Computed Poisson's ratio, effective hole mass and Debye temperature in crystals that contain bromine

For this exercise I calculated the Poisson's ratio, effective hole mass and Debye temperature of 9 crystals that contain bromine with GFN1-xTB, running tblite 0.8.0, and collected the results in the table below.

```
crystal     structure  Poisson's ratio  hole mass (mₑ)  elastic Debye temperature (K)
CuAg3Br4        P-43m             0.42             2.6                            125
Cu6Br5Cl         P31m             0.39             2.4                            184
Ag4BrCl3        P-43m             0.44             1.5                            122
AgBr      zinc blende             0.43             1.1                            114
Cu6BrCl5         P31m             0.40             2.6                            209
Cu3AgBr4        P-43m             0.41             2.3                            154
Ag3BrCl2         Immm             0.44             1.0                            136
Ag4Br3Cl        P-43m             0.43             1.3                            113
CuBr      zinc blende             0.39             2.1                            180
```

- If I take only the 6 crystals that contain silver, the mean Poisson's ratio is 0.43. Without them it is 0.39.
- Crystals with a higher Debye temperature mostly have a lower Poisson's ratio.
- There are exceptions, such as Ag4BrCl3 and Ag4Br3Cl: Ag4BrCl3 has the higher Debye temperature (122 K against 113 K), yet its Poisson's ratio is higher (0.44 against 0.43).